For 12 crystals that contain selenium, we worked out the minimum direct gap and effective hole mass. The method was GLLB-SC, and the program was GPAW. The table shows the values. The crystal structures were relaxed with PBE+D3(BJ) before these calculations.

| crystal | structure | minimum direct gap (eV) | hole mass (mₑ) |
|---|---|---|---|
| WMoTe2Se2 | Pm | 1.5 | 1.21 |
| WMoTeSe3 | P2/m | 1.4 | 1.13 |
| Mo4TeSe6S | Pm | 1.3 | 1.09 |
| Mo2TeSe3 | Pmc2_1 | 1.3 | 1.08 |
| WMoSe4 | Pmmn | 1.5 | 0.95 |
| W3MoSe8 | Pmm2 | 1.4 | 0.92 |
| MoSe2 | P6_3/mmc | 1.8 | 0.89 |
| ZrHfSe2S2 | P3m1 | 2.0 | 0.40 |
| AlInSe2 | Cm | 2.1 | 0.39 |
| ZrHf3Se3S5 | Pm | 1.2 | 0.35 |
| PtSnSe2S2 | P2/m | 0.9 | 0.33 |
| HfSe2 | CdI2 type | 2.0 | 0.32 |

The effective hole mass is largest for WMoTe2Se2, at 1.21 mₑ. It is smallest for HfSe2, at 0.32 mₑ. For these crystals, the minimum direct gap does not follow the effective hole mass in any clear way. Taking only the 7 crystals that contain molybdenum, the mean effective hole mass is 1.04 mₑ. Taking all the others, it is 0.36 mₑ. Calculations of this kind do not tell us if each crystal can be made. Some of these crystals are only known on paper.